Values of gap between filled and empty levels and defect formation energy were calculated for 18 point defects in crystals that contain tin using r2SCAN in VASP and are tabulated here.

```
crystal     crystal structure                                                       defect  gap between filled and empty levels (eV)  defect formation energy (eV)
Rb2Sn2O3                 R-3m                   Rb vacancy (site 2 of 2), cell of 27 atoms                                     0.000                          2.93
MgCdSiSnO6                 R3                          Cd-on-Sn antisite, cell of 70 atoms                                     0.432                          4.84
Hf2Sn2SeS7                 Cm                          Sn-on-Hf antisite, cell of 24 atoms                                     0.707                          3.76
Si7Sn                   P-43m                          Si-on-Sn antisite, cell of 64 atoms                                     0.471                         -0.72
TiPtSn           half-Heusler                          Ti-on-Pt antisite, cell of 24 atoms                                     0.000                          4.33
Sc2Au2GeSn              P-4m2                            Sn interstitial, cell of 25 atoms                                     0.000                          2.59
Cs2SnI5Br                I4mm                                 Cs vacancy, cell of 35 atoms                                     0.000                          4.76
SrSnS3                   Pnma            Sn-on-S antisite (next to 1 Sn), cell of 40 atoms                                     0.242                          3.85
TiSnS4                   Imma                          Sn-on-Ti antisite, cell of 36 atoms                                     0.577                          2.84
Ge2SnO6                    C2                    O vacancy (site 3 of 3), cell of 35 atoms                                     3.086                          3.40
Ca3SnSe4                 Pmmm                          Ca-on-Sn antisite, cell of 32 atoms                                     1.599                         -3.90
Si2Ge3Sn                 P3m1                             H interstitial, cell of 49 atoms                                     0.000                          1.19
SnC                    P6_3mc                   Sn vacancy (site 1 of 2), cell of 31 atoms                                     0.000                          7.40
Ge3Sn                      Cm  Ge-on-Sn antisite (next to 3 Ge and 1 Sn), cell of 24 atoms                                     0.000                         -0.25
Si5GeSn6                   Cm                            Li interstitial, cell of 25 atoms                                     0.000                         -0.21
Au2SnS3                    Cc                   Au vacancy (site 2 of 2), cell of 35 atoms                                     0.177                          1.12
Si5Sn3                  P-43m                            Li interstitial, cell of 33 atoms                                     0.000                          0.15
Si4Ge3Sn                 Pmm2                          Ge-on-Sn antisite, cell of 32 atoms                                     0.677                         -0.37
```

The largest and smallest values of defect formation energy are found for the Sn vacancy in SnC (7.40 eV) and the Ca-on-Sn antisite in Ca3SnSe4 (-3.90 eV) respectively. No consistent trend links the gap between filled and empty levels to the defect formation energy across these crystals. For the energies below, the defects are neutral and the pure elements serve as the source and sink of atoms.